## Band gap and effective hole mass of crystals that contain molybdenum

We calculated the band gap and effective hole mass of 8 crystals that contain molybdenum with r2SCAN, running the calculations in GPAW 26.7.0. The table gathers the results. The structures used here were relaxed beforehand with rev-vdW-DF2, another method. The mean atomic mass is listed for convenience. It is taken from the formula, not from the calculations.

| crystal | structure | mean atomic mass (u) | band gap (eV) | hole mass (mₑ) |
|---|---|---|---|---|
| CrMoSe4 | P-6m2 | 77 | 0.4 | 1.378 |
| Mo4Te7Se | P3m1 | 113 | 0.5 | 1.473 |
| MoTeSe | Pm | 101 | 0.8 | 1.515 |
| WMo3Te6S2 | Pm | 108 | 0.8 | 1.611 |
| WMo3Te2S6 | Pm | 77 | 0.9 | 0.955 |
| WMo3S8 | Pmm2 | 61 | 1.0 | 0.731 |
| WMoSe2S2 | P-6m2 | 84 | 1.0 | 0.779 |
| WMo3O12 | Cm | 41 | 1.8 | 1.759 |

If you look for a link between mean atomic mass and effective hole mass here, you will not find a clear one.